This table brings together the volume per atom and formation energy of 15 crystals of four elements. The numbers come from calculations with SevenNet-0 in SevenNet. One column, the mean atomic mass, is simply worked out from the formula rather than calculated.

```
crystal     structure  mean atomic mass (u)  volume per atom (Å³)  formation energy (eV/atom)
MgZnGeO3         P3m1                  35.1                13.624                       -1.64
KLaTi2O6         Amm2                  37.0                12.331                       -3.09
MgZn4CdO6          Cm                  41.2                13.060                       -1.58
Pr2TiAlO6         R-3                  45.3                11.683                       -3.20
Ti3TaCN3        P-6m2                  47.3                11.806                       -1.26
Al4CoNi2Ru       R-3m                  48.2                12.409                       -0.68
La3Si2N3O4      I-4m2                  48.2                12.026                       -2.23
ZrHf2GeO8        P2/m                  54.1                12.098                       -3.00
Ca3Ag3AsP2        P-6                  64.5                20.741                       -0.76
Al2In2As3P        R3m                  67.4                25.737                       -0.37
Cu2HgSnS4         I-4                  71.8                21.968                       -0.30
Na2Ag2TeSe       P4mm                  78.0                24.375                       -0.59
In4Co6AgPd       Pmm2                  85.6                16.978                        0.17
Cs2CdPbBr6     P4/mmm                 106.5                39.549                       -1.38
CoCuW8Si2        P422                 137.4                14.487                       -0.09
```

The largest volume per atom belongs to Cs2CdPbBr6 and the smallest volume per atom to Pr2TiAlO6, with 39.549 Å³ and 11.683 Å³ respectively. The volume per atom and the mean atomic mass follow each other fairly well. A larger volume per atom usually means a higher mean atomic mass. Not every crystal fits, though. MgZnGeO3 has a volume per atom of 13.624 Å³ against 12.026 Å³ for La3Si2N3O4, but its mean atomic mass, at 35.1 u, is lower than the 48.2 u of La3Si2N3O4. For the 6 entries that contain oxygen, the mean volume per atom comes to 12.470 Å³, while the remaining crystals average 20.894 Å³.